## Crystals of four elements compared by effective hole mass and band gap

Using LDA in SIESTA, effective hole mass and band gap were calculated for 11 crystals of four elements, and the table gives the results. All structures come from an earlier relaxation with r2SCAN+D3(BJ), a different method. Unlike the other columns, the mean atomic mass comes from the formula, not from the calculations.

```
crystal            mean atomic mass (u)  hole mass (mₑ)  band gap (eV)
Hf4TeSe3S4 (P1)                     101           0.273            0.3
Ga3In3Te2Se4 (Cm)                    94           0.157            0.4
ZrHf2Se5S (Cm)                       97           0.540            0.4
PtSn2Se2S4 (C2/m)                    80           0.445            0.4
Zr2Hf3SeS9 (Cm)                      72           0.694            0.6
Ga7InSe7S (P3m1)                     74           0.244            0.7
Zr4HfPtS12 (C2/m)                    62           0.898            0.8
NaSbP2Se6 (C2)                       68           0.979            1.3
AlB3PN3 (Pmm2)                       17           0.910            1.4
H2C4SN (P2_1/c)                      12           2.591            2.8
ZnCdBr2Cl2 (Cm)                      68           1.080            3.0
```

- The band gap and the mean atomic mass tend to move in opposite directions: a crystal whose band gap is larger usually has a lower mean atomic mass.
- Against the trend, the mean atomic mass of ZnCdBr2Cl2 (68 u) is higher than that of AlB3PN3 (17 u), even though the band gap of ZnCdBr2Cl2 is larger, 3.0 eV against 1.4 eV.
- With 3.0 eV, ZnCdBr2Cl2 has the largest band gap in the table, while Hf4TeSe3S4 has the smallest, 0.3 eV.
- Taking the 7 crystals that contain selenium as one group, their mean band gap is 0.6 eV, against 2.0 eV for the rest.